The table lists the Fermi velocity, volume per atom and density of 13 crystals that contain mercury, all calculated with r2SCAN in GPAW.

| crystal | structure | mean Fermi velocity (×10⁵ m/s) | volume per atom (Å³) | density (g/cm³) |
|---|---|---|---|---|
| LiMg2Hg | Heusler | 11.64 | 19.2 | 5.541 |
| ZnHgSeS | P4/mmm | 6.17 | 20.2 | 7.751 |
| HgSnSe2 | P4/mmm | 8.56 | 25.2 | 7.854 |
| LiMgHgPd | F-43m | 10.05 | 17.0 | 8.275 |
| HgZnTe2 | R-3m | 5.97 | 25.9 | 8.363 |
| HgPbSeS | P4/mmm | 6.60 | 25.1 | 8.569 |
| HgPbTe2 | R-3m | 6.04 | 31.3 | 8.782 |
| LaHg | CsCl type | 3.21 | 29.9 | 9.429 |
| CaHg2 | P6/mmm | 6.52 | 25.6 | 9.558 |
| HgTe | rock salt | 7.52 | 28.3 | 9.614 |
| LaHg2 | P6/mmm | 5.21 | 26.8 | 11.170 |
| YHg2 | P6/mmm | 6.05 | 24.0 | 11.293 |
| HgPd | P4/mmm | 10.06 | 17.7 | 14.435 |

Of all entries, LiMg2Hg shows the highest Fermi velocity (11.64 ×10⁵ m/s), while LaHg shows the lowest Fermi velocity (3.21 ×10⁵ m/s). Where the volume per atom is larger, the Fermi velocity tends to be lower. Compare HgTe and YHg2. The volume per atom of HgTe is larger, 28.3 Å³ against 24.0 Å³, but its Fermi velocity is higher: 7.52 ×10⁵ m/s against 6.05 ×10⁵ m/s.